The table below lists the net spin moment per atom, volume per atom and band gap on the k-point mesh of 7 crystals that contain nickel, which we calculate with PBE+U in VASP. Gaps under 0.1 eV are given as zero.

| crystal | structure | net moment per atom (μB) | volume per atom (Å³) | gap on the k-point mesh (eV) |
|---|---|---|---|---|
| CrNiAgO4 | P2_1/m | 0.0 | 12.04 | 0.7 |
| CrNi2O5 | Cmcm | 0.5 | 10.89 | 0.0 |
| Li5Mn5Ni2O12 | C2 | 1.0 | 9.35 | 0.7 |
| RbNiPbF7 | Cmcm | 0.0 | 15.77 | 2.0 |
| ZrTlNiF7 | Cmcm | 0.2 | 15.13 | 4.6 |
| CdFe4NiO8 | R3m | 0.9 | 11.55 | 2.0 |
| FeNi5O8 | R-3m | 0.3 | 10.40 | 0.0 |

Crystals with a larger net spin moment per atom mostly have a smaller volume per atom. One departure is seen for CdFe4NiO8, whose net spin moment per atom of 0.9 μB is larger than the 0.3 μB of FeNi5O8, while its volume per atom of 11.55 Å³ is larger than the 10.40 Å³ of FeNi5O8.